These are calculated values, not measured ones: surface energy and mean nearest-neighbour distance for 12 films with (10-10) faces, computed with PET-MAD-S 1.6 using UPET 0.3.1.

| crystal | crystal structure | film | surface energy (J/m²) | mean nearest-neighbour distance (Å) |
|---|---|---|---|---|
| WSiC2(10-10) | P6_3mc | 8.1 Å | 1.9 | 1.876 |
| ZrSiC2(10-10) | P6_3mc | 5.7 Å | 1.4 | 1.895 |
| HfTiN2(10-10) | P-3m1 | 3.6 Å | 2.9 | 2.027 |
| TaN(10-10) | P-62m | 7.6 Å | 2.9 | 2.090 |
| NbN(10-10) | NiAs type | 5.1 Å | 2.2 | 2.118 |
| AlW2N(10-10) | P6_3/mmc | 9.8 Å | 2.7 | 2.227 |
| AlAs(10-10) | wurtzite | 6.9 Å | 0.7 | 2.394 |
| Hg2SeS(10-10) | P6_3mc | 7.5 Å | 0.2 | 2.517 |
| MgSe(10-10) | wurtzite | 14.6 Å | 0.5 | 2.533 |
| IrTe2(10-10) | CdI2 type | 3.4 Å | 0.7 | 2.593 |
| PdBi(10-10) | NiAs type | 14.7 Å | 0.7 | 2.808 |
| LiMg2(10-10) | R32 | 4.7 Å | 0.7 | 2.945 |

The mean surface energy is 2.7 J/m² among the 4 crystals that contain nitrogen and 0.8 J/m² among the others. There is a tendency for the mean nearest-neighbour distance to be smaller where the surface energy is higher. Compare LiMg2(10-10) with Hg2SeS(10-10): at 0.7 J/m² against 0.2 J/m², the surface energy of LiMg2(10-10) is higher, while its mean nearest-neighbour distance of 2.945 Å is larger than the 2.517 Å of Hg2SeS(10-10). TaN(10-10) and WSiC2(10-10) are another exception: TaN(10-10) has the higher surface energy (2.9 J/m² against 1.9 J/m²), yet its mean nearest-neighbour distance is larger, at 2.090 Å compared with 1.876 Å for WSiC2(10-10).